**Mean nearest-neighbour distance and surface energy across films with (110) faces**

The table below lists mean nearest-neighbour distance and surface energy for 10 films with (110) faces. These are calculated values, obtained with SevenNet-0 using SevenNet 0.13.0.

```
crystal      crystal structure    film  mean nearest-neighbour distance (Å)  surface energy (J/m²)
K2SiF6(110)              Fm-3m   8.8 Å                                 1.96                    0.2
Ti2CN(110)              P4/mmm  10.7 Å                                 2.09                    1.7
ScInN2(110)             P4/mmm   6.8 Å                                 2.26                    0.8
FeCo(110)            CsCl type   5.9 Å                                 2.42                    2.1
NiCu(110)               P4/mmm   3.5 Å                                 2.44                    1.8
AlAs(110)          zinc blende  10.1 Å                                 2.45                    0.6
AlIr(110)            CsCl type   4.2 Å                                 2.49                    1.7
NiW(110)                P4/mmm  11.2 Å                                 2.57                    2.9
HfPtBi(110)               I4mm  12.1 Å                                 2.82                    0.7
KCl(110)             rock salt  20.3 Å                                 3.14                    0.3
```

Comparing the mean nearest-neighbour distance with the surface energy across the table, no obvious trend shows up. NiW(110) has the highest surface energy, at 2.9 J/m², while K2SiF6(110) has the lowest, at 0.2 J/m². Compare NiCu(110) with AlAs(110): the mean nearest-neighbour distance is 2.44 Å versus 2.45 Å, nearly equal, but the surface energy is 1.8 J/m² versus 0.6 J/m².